This table contains calculated values of the density of states near the Fermi level and Fermi velocity for 12 elemental crystals. The calculations were made with LDA (VWN) in FLEUR. Relaxation of the crystal structures had been carried out with r2SCAN in advance.

| crystal | structure | DOS within 0.2 eV of the Fermi level (states/eV per atom) | mean Fermi velocity (×10⁵ m/s) |
|---|---|---|---|
| Zr | fcc | 1.5 | 4.78 |
| Zr | P6/mmm | 1.0 | 3.21 |
| Nb | Fddd | 1.1 | 5.61 |
| Sb | Pm-3m | 0.5 | 15.67 |
| Sb | hcp | 0.7 | 10.62 |
| Pd | fcc | 2.3 | 2.91 |
| Ag | fcc | 0.3 | 13.98 |
| V | Fddd | 1.3 | 3.96 |
| Ru | R-3m | 0.9 | 5.42 |
| Ru | fcc | 1.1 | 6.91 |
| Sn | I4_1/amd | 0.5 | 12.49 |
| Ti | Fddd | 2.1 | 2.34 |

The density of states near the Fermi level mostly decreases as the Fermi velocity increases. This does not hold for Zr (fcc) and Zr (P6/mmm). The Fermi velocity of Zr (fcc) is higher, 4.78 ×10⁵ m/s against 3.21 ×10⁵ m/s, while its density of states near the Fermi level is higher, 1.5 states/eV per atom against 1.0 states/eV per atom. The Fermi velocity ranges from 2.34 ×10⁵ m/s for Ti to 15.67 ×10⁵ m/s for Sb (Pm-3m).